What you see in the table are the density and formation energy of 9 crystals of three elements, calculated with optB88-vdW using CP2K. The column with the mean atomic mass needs no calculation at all. You can read it off the formula.

| crystal | structure | density (g/cm³) | formation energy (eV/atom) | mean atomic mass (u) |
|---|---|---|---|---|
| CsSnI3 | cubic perovskite | 4.2 | -1.2723 | 126 |
| VWS4 | Cm | 5.7 | -1.1083 | 61 |
| Zn4SeS3 | Cm | 4.3 | -0.9039 | 55 |
| ZnPbS2 | R3m | 5.1 | -0.6623 | 84 |
| LiZnAs | half-Heusler | 4.5 | -0.5448 | 49 |
| GaAlAs2 | I-42d | 4.3 | -0.4846 | 62 |
| TaAlC2 | P6_3mc | 7.3 | -0.2314 | 58 |
| InHgPt | P3m1 | 12.2 | -0.1736 | 170 |
| GeSb2Te4 | R3m | 5.9 | -0.1191 | 118 |

In general, a higher density comes with a higher formation energy in this table, with some exceptions. Not every pair fits. For VWS4 the density is 5.7 g/cm³ and for GaAlAs2 it is 4.3 g/cm³, so VWS4 is ahead there. Its formation energy, however, is lower: -1.1083 eV/atom for VWS4, -0.4846 eV/atom for GaAlAs2. If we split the table, the 3 crystals that contain sulfur average -0.8915 eV/atom in formation energy, and the others average -0.4710 eV/atom.